The table below lists the elastic constant C12 and longitudinal speed of sound of 12 crystals that contain barium, all calculated with PET-OMat-S in UPET 0.3.1.

```
crystal            C12 (GPa)  longitudinal speed of sound (km/s)
BaGa4Ag3 (P4/mmm)      26.95                                 3.2
BaSnS2 (R-3m)          26.74                                 4.1
BaS (rock salt)        17.39                                 4.2
BaSi2 (P4_332)         40.26                                 4.4
BaSi2 (P-3m1)          30.82                                 4.6
BaHfMn2O6 (R3)         89.89                                 5.2
Ba2NiB6O12 (R-3)       40.57                                 5.2
Ba2MnWO6 (Fm-3m)       87.84                                 5.4
Ba2TaRuO6 (Fm-3m)     105.68                                 5.8
Ba2LuNbO6 (Fm-3m)      72.34                                 6.0
Ba2TiSnO6 (P4mm)       70.99                                 6.1
KBaV2O6 (Fm-3m)        96.61                                 7.7
```

There is a general tendency in the table for a higher elastic constant C12 to go with a higher longitudinal speed of sound, although it does not hold for every pair. BaHfMn2O6 goes against this: its elastic constant C12 is higher than that of Ba2TiSnO6 (89.89 GPa against 70.99 GPa), yet its longitudinal speed of sound is lower (5.2 km/s against 6.1 km/s).

The same happens with BaGa4Ag3 and BaS. With 26.95 GPa for BaGa4Ag3 against 17.39 GPa for BaS, BaGa4Ag3 has the higher elastic constant C12, and still its longitudinal speed of sound (3.2 km/s) is lower than that of BaS (4.2 km/s). Taking only the 7 crystals that contain oxygen gives a mean elastic constant C12 of 80.56 GPa. The rest of the table gives 28.43 GPa. The elastic constant C12 is highest for Ba2TaRuO6 (105.68 GPa) and lowest for BaS (17.39 GPa).